Crystals of space group I-42d and their calculated band gap and mean nearest-neighbour distance

The following table gives the calculated band gap and mean nearest-neighbour distance for each of 16 crystals of space group I-42d. All values were obtained with HSE06 in VASP 6.6.1.

| crystal | band gap (eV) | mean nearest-neighbour distance (Å) |
|---|---|---|
| CdSnSb2 | 0.17 | 2.826 |
| ZnGeSb2 | 0.49 | 2.647 |
| ZnSnSb2 | 0.50 | 2.698 |
| ZnPbP2 | 0.57 | 2.450 |
| AgInTe2 | 0.99 | 2.810 |
| ZnGeAs2 | 1.02 | 2.447 |
| Al2GeSe | 1.84 | 2.462 |
| ZnGeP2 | 1.96 | 2.342 |
| MgHgS2 | 2.29 | 2.478 |
| SnSe2 | 2.35 | 2.539 |
| CuBSe2 | 2.41 | 2.160 |
| CuPN2 | 3.35 | 1.757 |
| ZnBeSe2 | 3.62 | 2.296 |
| SnO2 | 4.12 | 1.934 |
| ZnCN2 | 4.86 | 1.416 |
| MgCN2 | 5.43 | 1.427 |

The band gap and the mean nearest-neighbour distance tend to move in opposite directions: where the band gap is larger, the mean nearest-neighbour distance is mostly smaller. The tendency does not hold in every case. Compare SnSe2 and ZnGeAs2: the former has the larger band gap (2.35 eV against 1.02 eV), but its mean nearest-neighbour distance is larger (2.539 Å against 2.447 Å). Consider, too, AgInTe2 and ZnGeSb2. Here AgInTe2 has the larger band gap, 0.99 eV against 0.49 eV, while its mean nearest-neighbour distance of 2.810 Å is larger than that of ZnGeSb2 (2.647 Å).